Films with (001) faces: calculated electron affinity and band gap

For 14 films with (001) faces, electron affinity and band gap were computed using HSE06 in the unnamed code, and the results are collected below. Geometries come from an earlier relaxation with PBEsol.

| crystal | crystal structure | film | electron affinity (eV) | band gap (eV) |
|---|---|---|---|---|
| GdNbO4(001) | I4_1/a | 11.0 Å | 2.938 | 5.3 |
| TiO2(001) | Pnma | 18.0 Å | 3.355 | 4.2 |
| MgTaNbO6(001) | P-42_1m | 9.2 Å | 5.463 | 3.3 |
| LuGaO3(001) | C2/m | 11.9 Å | 4.191 | 3.2 |
| Ti2SO3(001) | – | 9 Å, S at the surface | 4.780 | 3.2 |
| Ti2SeO3(001) | – | 9 Å, Se at the surface | 4.625 | 2.7 |
| BaTiS4(001) | C2/c | 11.1 Å | 3.621 | 2.1 |
| HfVO4(001) | P2_1 | 5.0 Å | 2.546 | 2.1 |
| Sr10H2N5F3(001) | – | 13 Å, H at the surface | 1.075 | 1.9 |
| LaBiO4(001) | – | 10 Å, O at the surface | 4.835 | 1.9 |
| La5Bi5S2O18(001) | – | 10 Å, S at the surface | 5.344 | 1.2 |
| Si(001) | Cmcm | 19.0 Å, H-capped | 3.601 | 1.1 |
| La5Bi5Se2O18(001) | – | 10 Å, Se at the surface | 5.343 | 0.9 |
| Rh4BiAs3Te4(001) | – | 12 Å, Bi at the surface | 4.276 | 0.5 |

For these entries, band gap and electron affinity appear unrelated. The electron affinity ranges from 1.075 eV for Sr10H2N5F3(001) to 5.463 eV for MgTaNbO6(001).